Results for tin-doped crystals: change in volume per atom, distance to the site's neighbours and maximum gap near the Fermi level

Listed below are 17 tin-doped crystals together with their change in volume per atom, distance to the site's neighbours and maximum gap near the Fermi level. Each value comes from a calculation with PBEsol in the unnamed code.

```
crystal,crystal structure,defect,change in volume (%),mean distance to neighbours (Å),max. gap near the Fermi level (eV)
Na3VO4,I-42m,"Sn-doped, +2.4% biaxial strain in the (001) plane, cell of 32 atoms",2.7,1.963,3.391
SrSiO3,cubic perovskite,"Sn-doped, cell of 40 atoms",4.5,1.995,2.538
BaTiO3,Amm2,"Sn-doped, cell of 40 atoms",1.3,2.067,2.367
YGaO3,P6_3cm,"Sn-doped, cell of 30 atoms",2.8,2.120,2.308
Cs2AlAgCl6,Fm-3m,"Sn-doped, cell of 40 atoms",3.6,2.613,1.930
AlGa3O6,Cm,"Sn-doped, cell of 30 atoms",3.5,2.019,1.865
SiC,R3m,"Sn-doped, cell of 40 atoms",2.4,2.074,1.691
MgTe,wurtzite,"Sn-doped, cell of 48 atoms",1.1,3.047,1.468
ZnO,zinc blende,"Sn-doped, cell of 32 atoms",3.0,2.153,0.913
Al2AsP,Cm,"Sn-doped, cell of 72 atoms",0.7,2.611,0.695
GaAlAs2,R3m,"Sn-doped, cell of 28 atoms",2.5,2.632,0.651
VGaC2,Cm,"Sn-doped, cell of 40 atoms",1.3,2.141,0.494
CdSiP2,I-42d,"Sn-doped, cell of 32 atoms",0.9,2.646,0.393
Ga3In4AsP6,Cm,"Sn-doped, cell of 28 atoms",2.5,2.659,0.390
AlGaIn2As2P2,Fmm2,"Sn-doped, cell of 32 atoms",2.3,2.620,0.365
B3Sb2P,P3m1,"Sn-doped, +1% biaxial strain in the (0001) plane, cell of 24 atoms",0.5,2.252,0.287
Al3In4Sb7,Cm,"Sn-doped, cell of 42 atoms",0.0,2.752,0.236
```

In most cases, a larger change in volume per atom goes together with a larger maximum gap near the Fermi level. Comparing Sn-doped ZnO with Sn-doped BaTiO3 shows an exception. The change in volume per atom of Sn-doped ZnO is larger (3.0 % against 1.3 %), while its maximum gap near the Fermi level is smaller (0.913 eV against 2.367 eV).